We tabulate the mean nearest-neighbour distance, shear modulus and elastic constant C44 for 12 crystals that contain palladium. Every entry was calculated. The method is PBE, and the program is VASP.

```
crystal    structure  mean nearest-neighbour distance (Å)  shear modulus (GPa)  C44 (GPa)
AlPd       CsCl type                                 2.66                51.32       79.8
Rb2PdC2        P-3m1                                 2.19                13.40        4.8
CoPdSiGe        P4mm                                 2.40                42.33       84.6
LiMgCdPd       F-43m                                 2.82                23.35       46.2
Co3Pd     Cu3Au type                                 2.58                94.71      131.8
ScInPd2      Heusler                                 2.85                38.39       60.5
Pd3Rh     Cu3Au type                                 2.77                67.80       94.9
NiPdBi2        P-3m1                                 2.76                29.19       41.6
LiPd3     Cu3Au type                                 2.74                41.16       61.2
MgPd3     Cu3Au type                                 2.81                39.50       62.6
PdO         P4_2/mmc                                 2.05                35.18       27.8
PdIr          P4/mmm                                 2.75               114.60      145.2
```

Crystals with a higher shear modulus mostly have a higher elastic constant C44 as well. This is a tendency, not a strict rule. An exception: PdO has a shear modulus of 35.18 GPa, above the 23.35 GPa of LiMgCdPd. Its elastic constant C44, 27.8 GPa, is lower than the 46.2 GPa of LiMgCdPd. The elastic constant C44 ranges from 4.8 GPa to 145.2 GPa. The low end is Rb2PdC2. The high end is PdIr.